The table below lists the band gap and mean nearest-neighbour distance of 7 sheets that contain hafnium, all of which I calculated with vdW-DF-cx in SIESTA.

| crystal | form | band gap (eV) | mean nearest-neighbour distance (Å) |
|---|---|---|---|
| HfTaSe4 | 3 layers | 0.0 | 2.63 |
| ZrHfSe10 | single layer | 0.0 | 2.59 |
| HfMoSe4 | single layer | 0.0 | 2.60 |
| HfSnS4 | single layer | 0.1 | 2.56 |
| HfTiS4 | single layer | 0.6 | 2.46 |
| ZrHf2S6 | single layer | 1.1 | 2.54 |
| HfS2 | single layer | 1.1 | 2.54 |

- A larger band gap mostly goes with a smaller mean nearest-neighbour distance in this table.
- Compare ZrHf2S6 and HfTiS4. Although the band gap of ZrHf2S6 (1.1 eV) is larger than that of HfTiS4 (0.6 eV), the mean nearest-neighbour distance of ZrHf2S6 (2.54 Å) is larger than that of HfTiS4 (2.46 Å).
- I find the largest mean nearest-neighbour distance for HfTaSe4 and the smallest for HfTiS4, at 2.63 Å and 2.46 Å respectively.